This table gives calculated values, not measured ones: the refractive indices at 589 nm of 10 crystals of space group P4/mmm, obtained with G0W0+BSE in VASP. Before these calculations, we relax all crystal structures with r2SCAN. Unlike the other columns, the mean atomic mass requires no calculation beyond the formula.

```
crystal    refractive index at 589 nm  mean atomic mass (u)
Ca2ZrTiO6                        2.21                  31.5
SrCaZr2O6                        2.08                  40.6
Sr2ZrTiO6                        2.26                  41.0
SrCaSn2O6                        1.98                  46.1
Ba2ZrTiO6                        2.36                  51.0
Ba2HfTiO6                        2.34                  59.7
Ba2ZrHfO6                        2.14                  64.0
TaAlPb2O6                        2.52                  71.8
ZrSnPb2O6                        2.68                  72.0
HfSnPb2O6                        2.63                  80.8
```

ZrSnPb2O6 has the highest refractive index at 589 nm in the table, at 2.68, and SrCaSn2O6 the lowest, at 1.98. A higher mean atomic mass tends to go with a higher refractive index at 589 nm in this table.

The tendency does not hold between SrCaSn2O6 and Ca2ZrTiO6: the mean atomic mass is 46.1 u for SrCaSn2O6 and 31.5 u for Ca2ZrTiO6, but the refractive index at 589 nm is 1.98 for SrCaSn2O6 and 2.21 for Ca2ZrTiO6, so SrCaSn2O6 has the lower refractive index at 589 nm. Another exception involves Ba2ZrHfO6 and Sr2ZrTiO6. The mean atomic mass of Ba2ZrHfO6 is higher than that of Sr2ZrTiO6, at 64.0 u versus 41.0 u, but its refractive index at 589 nm of 2.14 is lower than the 2.26 of Sr2ZrTiO6.